### Computed formation energy and band gap of crystals that contain cadmium

Let's look at 11 crystals that contain cadmium. We use SIESTA with PBEsol+D3(BJ) to calculate their formation energy and band gap, and the table sums them up. The formula alone fixes the mean atomic mass, so that column needs no calculation.

| crystal | mean atomic mass (u) | formation energy (eV/atom) | band gap (eV) |
|---|---|---|---|
| Cd2HgS3 (P3m1) | 86.9 | -0.57 | 0.58 |
| MgCdS2O8 (Amm2) | 27.4 | -1.70 | 3.88 |
| Cd3Cl4F2 (I4/mmm) | 57.4 | -1.36 | 2.50 |
| Cd2AsBr (P3m1) | 94.9 | -0.25 | 0.00 |
| CdZnS2 (R3m) | 60.5 | -0.74 | 1.52 |
| RbCdCO3F (P-6m2) | 39.6 | -1.84 | 1.86 |
| ZnCdTe2 (P3m1) | 108.2 | -0.17 | 0.95 |
| AlCdAsSe (R3m) | 73.3 | -0.43 | 1.32 |
| CdF2 (fluorite) | 50.1 | -2.25 | 2.96 |
| CdS (wurtzite) | 72.2 | -0.69 | 1.35 |
| Cd3Br4F2 (I4/mmm) | 77.2 | -1.28 | 1.96 |

MgCdS2O8 has the largest band gap in the table, 3.88 eV, and Cd2AsBr has the smallest, 0.00 eV. When the band gap goes up, the formation energy mostly goes down. Take Cd3Cl4F2 and RbCdCO3F. The band gap of Cd3Cl4F2 is larger, 2.50 eV against 1.86 eV, but its formation energy, -1.36 eV/atom, is higher than that of RbCdCO3F, -1.84 eV/atom.